### Crystals that contain tin and their calculated shortest interatomic distance, density and volume per atom

This table reports calculated shortest interatomic distance, density and volume per atom for 6 crystals that contain tin. The calculations used PBEsol in the unnamed code.

| crystal | structure | shortest distance (Å) | density (g/cm³) | volume per atom (Å³) |
|---|---|---|---|---|
| ZnSnO3 | R-3 | 2.024 | 6.8 | 11.41 |
| SnPt3 | Cu3Au type | 2.833 | 18.2 | 16.08 |
| SnS | GeS type | 2.611 | 5.7 | 22.17 |
| Cu2ZnSnSe4 | I-42m | 2.381 | 5.7 | 22.65 |
| SnBr2 | fluorite | 3.108 | 5.0 | 30.82 |
| CsSnI3 | P4/mbm | 3.091 | 4.6 | 45.32 |

The density of SnPt3, 18.2 g/cm³, is the highest density in the set. At the other end lies CsSnI3, with 4.6 g/cm³. Across the table, density and volume per atom tend to run in opposite directions: crystals with a higher density mostly have a smaller volume per atom. Comparing SnPt3 with ZnSnO3 gives a counterexample. The density of SnPt3 (18.2 g/cm³) exceeds that of ZnSnO3 (6.8 g/cm³), while the volume per atom of SnPt3 (16.08 Å³) is larger than that of ZnSnO3 (11.41 Å³). The mean atomic mass is 175.99 u for SnPt3 and 46.42 u for ZnSnO3. This difference outweighs the larger volume per atom of SnPt3, which is why SnPt3 is the denser crystal.